## Crystals of space group R3m: calculated formation energy and density of states near the Fermi level

Below are calculated values of the formation energy and density of states near the Fermi level for 6 crystals of space group R3m. The method is r2SCAN+D3(BJ)-ATM, and the program is the unnamed code. Unlike the other columns, the mean atomic mass comes from the formula alone.

```json
[
  {"crystal": "NaMoSO", "formation energy (eV/atom)": -1.2903, "DOS within 0.2 eV of the Fermi level (states/eV per atom)": 0.388, "mean atomic mass (u)": 41.7},
  {"crystal": "Ga2SbP", "formation energy (eV/atom)": -0.2781, "DOS within 0.2 eV of the Fermi level (states/eV per atom)": 0.015, "mean atomic mass (u)": 73.0},
  {"crystal": "ZrTi2Ta2Si5", "formation energy (eV/atom)": -0.3714, "DOS within 0.2 eV of the Fermi level (states/eV per atom)": 0.518, "mean atomic mass (u)": 68.9},
  {"crystal": "CdSnAsP", "formation energy (eV/atom)": -0.1317, "DOS within 0.2 eV of the Fermi level (states/eV per atom)": 0.053, "mean atomic mass (u)": 84.3},
  {"crystal": "HfTi2Ta2Si5", "formation energy (eV/atom)": -0.3422, "DOS within 0.2 eV of the Fermi level (states/eV per atom)": 0.507, "mean atomic mass (u)": 77.7},
  {"crystal": "Ti2Ta2NbSi5", "formation energy (eV/atom)": -0.2725, "DOS within 0.2 eV of the Fermi level (states/eV per atom)": 0.509, "mean atomic mass (u)": 69.1}
]
```

The formation energy of CdSnAsP is −0.1317 eV/atom, the highest in the table. The formation energy of NaMoSO is −1.2903 eV/atom, the lowest. Most crystals with a higher mean atomic mass also have a higher formation energy. The rule is not strict. HfTi2Ta2Si5 and Ti2Ta2NbSi5 go against this tendency. The mean atomic mass of HfTi2Ta2Si5 is higher, 77.7 u against 69.1 u. Yet its formation energy is lower, −0.3422 eV/atom against −0.2725 eV/atom.

These calculations do not show whether all of these crystals can be made. Some exist only on paper.